Crystals that contain zinc: computed mean nearest-neighbour distance and isotopically pure lattice thermal conductivity at 300 K

Listed below are the mean nearest-neighbour distance and isotopically pure lattice thermal conductivity at 300 K of 10 crystals that contain zinc. The values were calculated with the unnamed code at the r2SCAN level. Mean atomic masses were obtained from the formulae rather than from the calculations.

| crystal | structure | mean atomic mass (u) | mean nearest-neighbour distance (Å) | lattice thermal conductivity at 300 K, single isotopes (W/(m K)) |
|---|---|---|---|---|
| Zn3CdO4 | P-4m2 | 46.57 | 2.00 | 16.62 |
| InGaZnO4 | Imma | 44.85 | 2.02 | 14.06 |
| ZnHgSe2 | Pmn2_1 | 105.98 | 2.50 | 1.17 |
| CdZnS2 | P-4m2 | 60.48 | 2.40 | 15.35 |
| ZnCu2PbSe4 | I-4 | 89.44 | 2.45 | 4.98 |
| MgZnSe2 | Pmc2_1 | 61.91 | 2.48 | 13.34 |
| ZnAu2GeTe4 | I-4 | 130.29 | 2.67 | 0.34 |
| ZnSnAsP | I2_12_12_1 | 72.50 | 2.44 | 24.78 |
| ZnCdSe2 | Pmn2_1 | 83.93 | 2.50 | 5.35 |
| ZnGaAgSe3 | Cm | 79.98 | 2.45 | 2.51 |

Crystals with a higher isotopically pure lattice thermal conductivity at 300 K tend to show a lower mean atomic mass. An exception is provided by ZnSnAsP and InGaZnO4: ZnSnAsP has the higher isotopically pure lattice thermal conductivity at 300 K (24.78 W/(m K) against 14.06 W/(m K)), yet its mean atomic mass is higher (72.50 u against 44.85 u).